# Maximum shift of a host atom and outward shift of the neighbours of point defects in crystals that contain tantalum

This table covers 8 point defects in crystals that contain tantalum. For each crystal it gives the maximum shift of a host atom and outward shift of the neighbours. The values come from calculations with SevenNet-l3i5+D3(BJ) in SevenNet 0.13.0.

```
crystal     crystal structure                                      defect  max. shift of a host atom (Å)  mean outward shift of neighbours (Å)
Li3TaO4                Pmn2_1         Li-on-Ta antisite, cell of 32 atoms                           0.88                                −0.231
LaTaSi2O8               I-4m2   O vacancy (site 1 of 2), cell of 35 atoms                           0.25                                −0.155
LaTaO4                 P2_1/c   O vacancy (site 4 of 4), cell of 23 atoms                           0.23                                −0.031
Ta3NbN4                  Cmm2  Ta vacancy (site 1 of 2), cell of 31 atoms                           0.10                                 0.089
NaLiTaNbO6                 R3                Nb vacancy, cell of 39 atoms                           0.49                                 0.148
Lu2TaNbO8                  P2  Lu vacancy (site 1 of 2), cell of 23 atoms                           0.45                                 0.176
Ta8Ag2O21                C2/m   O vacancy (site 6 of 8), cell of 30 atoms                           0.23                                 0.233
Ta3NbO10                   Pm  O vacancy (site 7 of 10), cell of 27 atoms                           0.68                                 0.680
```

Sort the crystals by outward shift of the neighbours. The maximum shift of a host atom then follows no clear trend. The largest maximum shift of a host atom in the table belongs to the Li-on-Ta antisite in Li3TaO4, at 0.88 Å. The smallest belongs to the Ta vacancy in Ta3NbN4, at 0.10 Å.